## Computed mean nearest-neighbour distance and ionisation energy for a set of single layers

Calculated values of the mean nearest-neighbour distance and ionisation energy are presented for 13 single layers. The calculations were carried out with VASP 6.6.1 at the r2SCAN level.

| crystal | mean nearest-neighbour distance (Å) | ionisation energy (eV) |
|---|---|---|
| SnTe | 2.907 | 4.273 |
| B2SbN | 1.653 | 4.700 |
| HfTe2 | 2.889 | 4.815 |
| W3Te2S4 | 2.480 | 5.252 |
| AlBAs2 | 2.054 | 5.298 |
| GeAs | 2.446 | 5.521 |
| Nb2WSe6 | 2.568 | 5.616 |
| Bi2TeSe2 | 2.948 | 6.192 |
| Al2In2SeS3 | 2.357 | 6.459 |
| HfPt2S6 | 2.419 | 6.489 |
| SbAsO4 | 1.745 | 6.995 |
| ZnGeBr6 | 2.512 | 7.278 |
| Mg2ZnCl6 | 2.480 | 8.296 |

Across the table, the ionisation energy spans from 4.273 eV in SnTe up to 8.296 eV in Mg2ZnCl6. Comparison of the ionisation energy with the mean nearest-neighbour distance reveals no consistent trend across these crystals. The 4 crystals that contain tellurium have a mean ionisation energy of 5.133 eV, compared with 6.295 eV for the remainder.